Maximum atomic spin moment and work function of films with (11-20) faces

Calculated values, PBE in Quantum ESPRESSO 7.5: maximum atomic spin moment and work function for 8 films with (11-20) faces, one row per crystal.

| crystal | crystal structure | film | max. spin moment of an atom (μB) | work function (eV) |
|---|---|---|---|---|
| MgNiO2(11-20) | R-3m | 6.0 Å | 1.47 | 4.1 |
| MnCoPb(11-20) | P6_3/mmc | 9.0 Å | 3.50 | 4.2 |
| CoNiRu(11-20) | P3m1 | 6.5 Å | 1.91 | 4.5 |
| CrNiTe2(11-20) | – | 8 Å, Te at the surface | 3.06 | 4.6 |
| VMnBi2(11-20) | P-3m1 | 4.2 Å | 3.92 | 4.7 |
| NiPd(11-20) | WC type | 5.4 Å | 0.97 | 4.7 |
| Ni3Ir(11-20) | R-3m | 5.2 Å | 0.74 | 4.8 |
| FeSe(11-20) | NiAs type | 3.8 Å | 3.24 | 5.3 |

Of all rows, FeSe(11-20) shows the largest work function, at 5.3 eV. The smallest work function belongs to MgNiO2(11-20), at 4.1 eV. In these crystals the work function and the maximum atomic spin moment look unrelated.